Calculation of substitution energy and distance to the site's neighbours for point defects in crystals that contain hafnium

In the table, calculated values of the substitution energy and distance to the site's neighbours are given for 9 point defects in crystals that contain hafnium. The calculations were performed with Quantum ESPRESSO at the PBEsol level.

```json
[
  {"crystal": "Zr2HfNbN4", "crystal structure": "P-6m2", "defect": "O-doped, cell of 32 atoms", "substitution energy (eV)": -1.1, "mean distance to neighbours (Å)": 2.288},
  {"crystal": "HfSi4C5", "crystal structure": "I-4", "defect": "N-doped, cell of 40 atoms", "substitution energy (eV)": -0.9, "mean distance to neighbours (Å)": 1.929},
  {"crystal": "Hf4N3", "crystal structure": "R3m", "defect": "Ti-doped, cell of 28 atoms", "substitution energy (eV)": 0.0, "mean distance to neighbours (Å)": 2.086},
  {"crystal": "HfZnCu2S4", "crystal structure": "I-4", "defect": "Co-doped, cell of 32 atoms", "substitution energy (eV)": 1.1, "mean distance to neighbours (Å)": 2.238},
  {"crystal": "HfTiS4", "crystal structure": "Cmmm", "defect": "V-doped, cell of 24 atoms", "substitution energy (eV)": 2.3, "mean distance to neighbours (Å)": 2.364},
  {"crystal": "Hf2TiC2N", "crystal structure": "I4mm", "defect": "Mo-doped, cell of 30 atoms", "substitution energy (eV)": 2.7, "mean distance to neighbours (Å)": 2.248},
  {"crystal": "HfB2", "crystal structure": "P6/mmm", "defect": "W-doped, cell of 24 atoms", "substitution energy (eV)": 2.7, "mean distance to neighbours (Å)": 2.467},
  {"crystal": "Sr2HfSnO6", "crystal structure": "I4/m", "defect": "Pb-doped, cell of 40 atoms", "substitution energy (eV)": 3.0, "mean distance to neighbours (Å)": 2.129},
  {"crystal": "ZrHf3O8", "crystal structure": "Pmm2", "defect": "Sc-doped, cell of 24 atoms", "substitution energy (eV)": 3.0, "mean distance to neighbours (Å)": 2.090}
]
```

The distance to the site's neighbours and the substitution energy appear to be unrelated within this set. Although Ti-doped Hf4N3 and Sc-doped ZrHf3O8 have almost equal distances to the site's neighbours (2.086 Å and 2.090 Å), a clear difference in the substitution energy is found, with 0.0 eV against 3.0 eV.

The energies given are for neutral defects, with atoms taken from or given to the pure elements.